This table collects calculated volume per atom and density for 7 crystals of space group I4/mmm. The method throughout is SevenNet-l3i5, and the program is SevenNet. Unlike the other columns, the mean atomic mass was not calculated but simply taken from the formula.

| crystal | mean atomic mass (u) | volume per atom (Å³) | density (g/cm³) |
|---|---|---|---|
| Hf2Hg | 186 | 21.94 | 14.07 |
| TiAu2 | 147 | 17.30 | 14.14 |
| Cu2Pt2TeS3 | 93 | 17.02 | 9.04 |
| Ba2HfO4 | 74 | 17.12 | 7.17 |
| Cu | 64 | 11.85 | 8.90 |
| TmNi2B2C | 53 | 10.67 | 8.30 |
| V2O5 | 26 | 16.16 | 2.67 |

As a rule, crystals with a higher mean atomic mass also have a larger volume per atom, though the tendency is not strict. Cu2Pt2TeS3 and Ba2HfO4 show an exception. The mean atomic mass is higher for Cu2Pt2TeS3 (93 u, against 74 u for Ba2HfO4), yet the volume per atom of Cu2Pt2TeS3 is smaller: 17.02 Å³ against 17.12 Å³. The volume per atom ranges from 10.67 Å³ for TmNi2B2C to 21.94 Å³ for Hf2Hg.